For 11 point defects in crystals that contain nickel the table gives density of states near the Fermi level, maximum shift of a host atom and outward shift of the neighbours, each value calculated at the PBEsol level with VASP.

```
crystal,crystal structure,defect,DOS within 0.4 eV of the Fermi level (states/eV per atom),max. shift of a host atom (Å),mean outward shift of neighbours (Å)
TlNi2Se2,I4/mmm,"Se-on-Ni antisite, cell of 25 atoms",0.78,0.632,0.44
NiSi2,fluorite,"Si-on-Ni antisite, cell of 24 atoms",0.29,0.078,0.08
Ta3Ni2Si,Fd-3m,"Ta-on-Ni antisite, cell of 24 atoms",0.85,0.126,0.06
MnNi2Si,Heusler,"Si-on-Ni antisite, cell of 32 atoms",0.65,0.121,0.05
FeCo2Ni4Pt,P-4m2,"Pt-on-Fe antisite, cell of 32 atoms",1.17,0.059,0.04
CoNiCu4,R-3m,"Co-on-Ni antisite, cell of 24 atoms",1.12,0.004,0.00
LaNi2Si,R-3m,"La vacancy, cell of 31 atoms",0.70,0.217,-0.01
Al3Ni4Sn,Im-3m,"Sn vacancy, cell of 31 atoms",0.46,0.079,-0.06
HfAlNi,P-62m,"Hf vacancy, cell of 26 atoms",0.56,0.476,-0.07
HfNi2PdGe2,P4mm,"Ni-on-Ge antisite (next to 4 Hf, 4 Ni and 1 Pd), cell of 24 atoms",0.78,0.167,-0.07
NiP3,Im-3,"Ni vacancy, cell of 31 atoms",0.37,0.102,-0.09
```

Of all the crystals here, the density of states near the Fermi level is highest for the Pt-on-Fe antisite in FeCo2Ni4Pt (1.17 states/eV per atom) and lowest for the Si-on-Ni antisite in NiSi2 (0.29 states/eV per atom). If you try to line up the densities of states near the Fermi level against the outward shifts of the neighbours, no clear pattern comes out for these crystals.